**Mean nearest-neighbour distance and work function across films that contain tantalum, calculated values**

This memo covers 11 films that contain tantalum. For each one the table gives the mean nearest-neighbour distance and work function, calculated with PBE in GPAW.

```
crystal,crystal structure,film,mean nearest-neighbour distance (Å),work function (eV)
TaNbSe3(010),P2_1/m,6.9 Å,2.5012,4.76
Ta2Nb3(110),–,"12 Å, Ta at the surface",2.7997,4.73
TaMo(010),Cmmm,11.6 Å,2.7460,4.63
TiTaRu2(110),P4/mmm,8.8 Å,2.6372,4.55
TaW2Si2Ge(110),–,"9 Å, Ta at the surface",2.5833,4.52
TaPbSe2(11-20),P-6m2,7.0 Å,2.6626,4.30
Ta3Si4Ge2(001),C222,13.3 Å,2.5734,4.27
Ta2Ga3(100),–,"10 Å, Ga at the surface",2.7237,4.18
TiTaSi2(100),Immm,5.4 Å,2.5834,4.15
Ta3V2C5(11-20),–,"8 Å, V at the surface",2.0987,3.99
Sr2LaTaAs4(100),C2/m,14.3 Å,2.8029,1.78
```

Sr2LaTaAs4(100) has the largest mean nearest-neighbour distance in the table, at 2.8029 Å, and Ta3V2C5(11-20) the smallest mean nearest-neighbour distance, at 2.0987 Å. Comparing mean nearest-neighbour distance with work function across these crystals gives no recognisable trend.